## Crystals of four elements compared by mean nearest-neighbour distance and maximum zone-centre phonon frequency without LO shift

Each row is one of 10 crystals of four elements, with its calculated mean nearest-neighbour distance and maximum zone-centre phonon frequency without LO shift. The method was rev-vdW-DF2, and the program was CP2K 2026.2.

```
crystal	mean nearest-neighbour distance (Å)	max. phonon at Γ, no LO shift (cm⁻¹)
BaPbAsI (Pmm2)	3.06	165
BaPbPI (Pmm2)	3.00	254
Cs2Ca2BrCl5 (Cmmm)	2.94	267
WMoTe3S (P3m1)	2.65	386
GaInSbAs (Pmm2)	2.63	232
Mo4Te5SeS2 (P3m1)	2.63	385
GaInSbP (Pmm2)	2.56	296
ZrPtSe2S2 (P-3m1)	2.56	322
GaInSbN (Pmm2)	2.25	494
ZrTaNb2N4 (P-6m2)	2.21	641
```

Where the mean nearest-neighbour distance is larger, the maximum zone-centre phonon frequency without LO shift is mostly lower. Compare WMoTe3S with GaInSbP. The mean nearest-neighbour distance is 2.65 Å for WMoTe3S and 2.56 Å for GaInSbP. The maximum zone-centre phonon frequency without LO shift is 386 cm⁻¹ and 296 cm⁻¹. So WMoTe3S has the larger mean nearest-neighbour distance and yet the higher maximum zone-centre phonon frequency without LO shift. The highest maximum zone-centre phonon frequency without LO shift belongs to ZrTaNb2N4 (641 cm⁻¹), and the lowest maximum zone-centre phonon frequency without LO shift to BaPbAsI (165 cm⁻¹).